Calculated Fermi velocities of crystals of space group R-3m that contain ruthenium

Calculated values of Fermi velocities are tabulated for 11 crystals of space group R-3m that contain ruthenium. The method is PBE and the program FLEUR. All structures were first relaxed using PBEsol. The mean atomic mass column is obtained from the formula, not from the calculations.

```
crystal  mean atomic mass (u)  mean Fermi velocity (×10⁵ m/s)
IrRu                    146.6                             7.2
PtRu3                   124.6                             5.2
Ni2PtRu                 103.4                             3.2
RhRu                    102.0                             6.2
RuMo                     98.5                             5.4
CuRu                     82.3                             4.0
Co2RhRu                  80.5                             3.5
CoRu                     80.0                             4.1
Ru2N                     72.0                             4.6
Co3Ru                    69.5                             3.0
CoNi2Ru                  69.3                             2.9
```

At 7.2 ×10⁵ m/s, the Fermi velocity of IrRu is the highest in the table. That of CoNi2Ru, 2.9 ×10⁵ m/s, is the lowest. Where the Fermi velocity is higher, the mean atomic mass is mostly higher too.

Compare Ru2N with Ni2PtRu: the Fermi velocity is 4.6 ×10⁵ m/s and 3.2 ×10⁵ m/s respectively, so Ru2N has the higher Fermi velocity, yet its mean atomic mass is lower (72.0 u against 103.4 u). The 4 crystals that contain cobalt have a mean Fermi velocity of 3.4 ×10⁵ m/s. The others average 5.1 ×10⁵ m/s.